**Results for crystals that contain nitrogen: density and volume per atom**

For 8 crystals that contain nitrogen, we calculated the density and volume per atom with PET-MAD-S 1.6, using UPET. The results are collected in the table below. The mean atomic mass needs no calculation beyond the formula of each crystal.

| crystal | density (g/cm³) | mean atomic mass (u) | volume per atom (Å³) |
|---|---|---|---|
| Re2N (P6_3/mmc) | 18.81 | 129 | 11.37 |
| ZrHfIn2N4 (Imma) | 9.33 | 69 | 12.36 |
| AlIn2N3 (Immm) | 7.38 | 50 | 11.20 |
| AlGaInN3 (Cm) | 5.71 | 42 | 12.28 |
| Sc2AlInN4 (Cmmm) | 5.48 | 36 | 10.90 |
| Ti4MoN5 (C2/m) | 6.19 | 36 | 9.60 |
| GaAlN2 (Pm) | 4.75 | 31 | 10.90 |
| LiCNO (R3m) | 1.88 | 12 | 10.78 |

The volume per atom ranges from 9.60 Å³ for Ti4MoN5 to 12.36 Å³ for ZrHfIn2N4. As a rule, though not a strict one, the volume per atom increases along with the mean atomic mass. One departure concerns Ti4MoN5 and GaAlN2. With 36 u, Ti4MoN5 has a higher mean atomic mass than GaAlN2 with 31 u, but its volume per atom is smaller: 9.60 Å³ compared with 10.90 Å³. The 4 crystals that contain indium have a mean volume per atom of 11.68 Å³, compared with 10.66 Å³ for the rest.